The table lists density and band gap for 9 crystals that contain gallium, calculated with r2SCAN in the unnamed plane-wave code. The mean atomic mass is not a calculated result. It follows from the chemical formula.

| crystal | structure | density (g/cm³) | band gap (eV) | mean atomic mass (u) |
|---|---|---|---|---|
| ScGaAs2O8 | P-4 | 2.96 | 4.823 | 32.7 |
| AlGaCu2S4 | I-42m | 3.96 | 1.307 | 44.0 |
| Al3Ga2As5 | C2 | 4.33 | 1.797 | 59.5 |
| Ga3InAsP3 | Amm2 | 4.60 | 1.319 | 61.5 |
| Y2ScGaN4 | Pm | 4.74 | 2.008 | 43.6 |
| GaIn3As2P2 | Fmm2 | 5.08 | 0.679 | 78.2 |
| GaIn3Sb4 | R3m | 5.56 | 0.000 | 112.7 |
| Lu2GaInO6 | P-6m2 | 8.15 | 2.557 | 63.0 |
| SrGa2Ir3 | P6/mmm | 12.57 | 0.000 | 134.0 |

Of all entries, SrGa2Ir3 has the highest density, 12.57 g/cm³, and ScGaAs2O8 the lowest density, 2.96 g/cm³. Crystals with a higher mean atomic mass tend to have a higher density.

An exception is Al3Ga2As5: its mean atomic mass is higher than that of Y2ScGaN4 (59.5 u against 43.6 u), but its density is lower (4.33 g/cm³ against 4.74 g/cm³). For Al3Ga2As5 the volume per atom is 22.8 Å³, for Y2ScGaN4 it is 15.3 Å³. This difference outweighs the higher mean atomic mass of Al3Ga2As5 and makes Al3Ga2As5 the less dense crystal.